For 14 crystals with the zinc-blende structure, the elastic constant C12, density and Debye temperature given here were calculated with r2SCAN, using VASP 6.6.1.

| crystal | C12 (GPa) | density (g/cm³) | elastic Debye temperature (K) |
|---|---|---|---|
| MgS | 53.37 | 2.073 | 381 |
| AlP | 67.39 | 2.349 | 569 |
| AlN | 163.26 | 3.269 | 970 |
| ScN | 131.85 | 3.361 | 512 |
| AlAs | 56.12 | 3.700 | 407 |
| TiC | 152.64 | 3.775 | 495 |
| ZnS | 63.76 | 4.135 | 356 |
| MnSe | 50.48 | 4.277 | 207 |
| BAs | 68.23 | 5.193 | 700 |
| InAs | 44.76 | 5.526 | 248 |
| CdTe | 35.04 | 5.652 | 161 |
| CuI | 37.98 | 5.800 | 187 |
| TlAs | 37.19 | 7.542 | 180 |
| HgTe | 34.83 | 7.662 | 137 |

For most pairs of crystals in the table, the one with the higher Debye temperature has the lower density. BAs and MgS illustrate that the relation is not strict: BAs has the higher Debye temperature of the two (700 K against 381 K), yet the higher density (5.193 g/cm³ against 2.073 g/cm³).